## A table of volume per atom and density for crystals of space group Cmcm

Below are the volume per atom and density of 13 crystals of space group Cmcm. All values were calculated with PET-MAD-S 1.6 in UPET.

```
crystal   volume per atom (Å³)  density (g/cm³)
AgI                     28.474             6.85
Na9Sn4                  27.803             3.13
RbY2CuS4                23.480             4.02
Sn2IF3                  22.927             5.09
KY2CuS4                 22.832             3.72
NaY2CuS4                21.688             3.76
Au2PbP2                 21.152            10.41
CuSe                    19.750             5.99
HfSi                    17.606             9.74
GaMo                    14.903             9.23
MgSeO4                  12.101             3.83
NbB                     11.476             7.50
C                        6.157             3.24
```

The volume per atom ranges from 6.157 Å³ for C to 28.474 Å³ for AgI. For these crystals, knowing the volume per atom says little about the density. The density is calculated as the mean atomic mass divided by the volume per atom, then multiplied by 1.6605 to convert from u per Å³ to g/cm³. For NaY2CuS4 21.688 Å³, KY2CuS4 22.832 Å³, RbY2CuS4 23.480 Å³, one element goes down its group from crystal to crystal, and each step raises the volume per atom.